## Effective hole mass, minimum direct gap and formation energy of crystals that contain gallium

The table lists the effective hole mass, minimum direct gap and formation energy of 7 crystals that contain gallium. The values were calculated with LDA in SIESTA 5.4.2.

| crystal | hole mass (mₑ) | minimum direct gap (eV) | formation energy (eV/atom) |
|---|---|---|---|
| ScAlGa2O6 (Cm) | 5.02 | 3.5 | −3.03 |
| Ga3In3WO12 (R3) | 4.54 | 2.4 | −2.12 |
| AlGaS3 (R-3) | 0.59 | 1.8 | −1.09 |
| MgTiGaIr (F-43m) | 0.70 | 1.2 | −0.60 |
| AlGaIn3P5 (R3m) | 0.19 | 0.8 | −0.30 |
| Ga4As3P (Cm) | 0.13 | 0.8 | −0.33 |
| GaInN2 (Cm) | 0.23 | 0.6 | −0.61 |

The formation energy of AlGaIn3P5 is −0.30 eV/atom. This is the highest value in the table. The formation energy of ScAlGa2O6 is the lowest, at −3.03 eV/atom. Crystals with a larger effective hole mass mostly have a lower formation energy. MgTiGaIr goes against this tendency when set beside AlGaS3. Its effective hole mass is larger (0.70 mₑ against 0.59 mₑ). Its formation energy is higher (−0.60 eV/atom against −1.09 eV/atom). Some of these crystals exist only on paper. Calculations of this kind do not show which of them can be made.